This entry collects transverse speed of sound, effective electron mass, longitudinal speed of sound and Young's modulus for 14 crystals that contain zinc. The values come from PBEsol calculations carried out in the unnamed code.

| crystal | transverse speed of sound (km/s) | electron mass (mₑ) | longitudinal speed of sound (km/s) | Young's modulus (GPa) |
|---|---|---|---|---|
| Zn4SiGe3O12 (R3) | 4.25 | 0.251 | 7.68 | 289.72 |
| Zn2SiO4 (Pbam) | 3.51 | 0.280 | 6.95 | 189.92 |
| TiZn2PbO6 (R3) | 2.93 | 0.376 | 5.92 | 164.02 |
| CaZnO2 (R-3m) | 3.23 | 0.328 | 6.55 | 139.56 |
| HfZn2SnO6 (R3) | 2.40 | 0.290 | 5.43 | 121.26 |
| K2MgZnF6 (Fm-3m) | 3.35 | 0.513 | 6.00 | 103.07 |
| MnZnF6 (Fm-3m) | 3.19 | 0.891 | 6.36 | 96.06 |
| ZnGa2CdCu2S6 (P1) | 2.64 | 0.111 | 5.18 | 84.04 |
| CaMg2ZnCd2O6 (Cm) | 2.42 | 0.247 | 5.54 | 75.83 |
| Zn4Te2SeS (P3m1) | 2.21 | 0.103 | 4.16 | 68.37 |
| Zn2AlAgSe4 (I-42m) | 2.13 | 0.102 | 4.28 | 62.87 |
| ZnCdSe2 (P3m1) | 1.89 | 0.070 | 3.86 | 53.09 |
| Li2ZnSiS4 (Pmn2_1) | 2.75 | 0.295 | 5.34 | 51.32 |
| MgZnCd2Te3Se (P1) | 1.73 | 0.095 | 3.52 | 42.20 |

Of the crystals listed, MnZnF6 has the largest effective electron mass (0.891 mₑ) and ZnCdSe2 the smallest (0.070 mₑ). As a rule, though not always, a larger effective electron mass comes with a higher transverse speed of sound. TiZn2PbO6 does not follow this pattern: its effective electron mass is larger than that of Zn4SiGe3O12 (0.376 mₑ against 0.251 mₑ), yet its transverse speed of sound is lower (2.93 km/s against 4.25 km/s). Comparing MnZnF6 with Zn2SiO4 gives a further exception. Although the effective electron mass is larger for MnZnF6 (0.891 mₑ) than for Zn2SiO4 (0.280 mₑ), the transverse speed of sound of MnZnF6 (3.19 km/s) is lower than that of Zn2SiO4 (3.51 km/s). The 4 crystals that contain selenium have a mean effective electron mass of 0.092 mₑ. For the remainder the mean is 0.358 mₑ.